We calculated the net spin moment per atom and degree of spin polarisation near the Fermi level of 14 crystals of three elements with LDA in SIESTA 5.4.2. The table reports the results. A separate relaxation with PBEsol supplied the crystal structures. The mean atomic mass in the table comes from the chemical formula, not from the calculations.

| crystal | structure | net moment per atom (μB) | degree of spin polarisation (%) | mean atomic mass (u) |
|---|---|---|---|---|
| SrCo2P2 | I4/mmm | 0.037 | 6.99 | 53.5 |
| CoIr3Ru2 | Amm2 | 0.095 | 0.30 | 139.6 |
| CoRu2Mo | P-6m2 | 0.289 | 2.50 | 89.3 |
| TiNbCu4 | F-43m | 0.310 | 13.35 | 65.8 |
| VPtSi | half-Heusler | 0.325 | 91.40 | 91.4 |
| MnCoB2 | P2_1/m | 0.433 | 34.81 | 33.9 |
| Ga2FeCo | P2_1 | 0.525 | 29.74 | 63.6 |
| VCo2Sn | Heusler | 0.624 | 13.39 | 71.9 |
| FePb2N2 | I4/mmm | 0.641 | 25.83 | 99.7 |
| MnZn2Au | P4/mmm | 0.654 | 38.36 | 95.7 |
| CoNi2Pt3 | P4/mmm | 0.673 | 43.69 | 126.9 |
| Co2Ni2Cu | R-3m | 0.849 | 68.06 | 59.8 |
| MnNi2Si | Heusler | 0.902 | 30.47 | 50.1 |
| Fe3CoPd3 | Cm | 1.575 | 69.33 | 78.0 |

Among these crystals, Fe3CoPd3 reaches the largest net spin moment per atom. The crystal with the smallest net spin moment per atom is SrCo2P2. Crystals with a higher degree of spin polarisation near the Fermi level tend to have a larger net spin moment per atom as well. The tendency does not hold for VPtSi and MnNi2Si. Although the degree of spin polarisation near the Fermi level is higher for VPtSi, at 91.40 % compared with 30.47 %, its net spin moment per atom of 0.325 μB is smaller than the 0.902 μB of MnNi2Si. With a degree of spin polarisation near the Fermi level of 68.06 %, Co2Ni2Cu is close to Fe3CoPd3 at 69.33 %. Its net spin moment per atom of 0.849 μB, however, lies well apart from the 1.575 μB of Fe3CoPd3.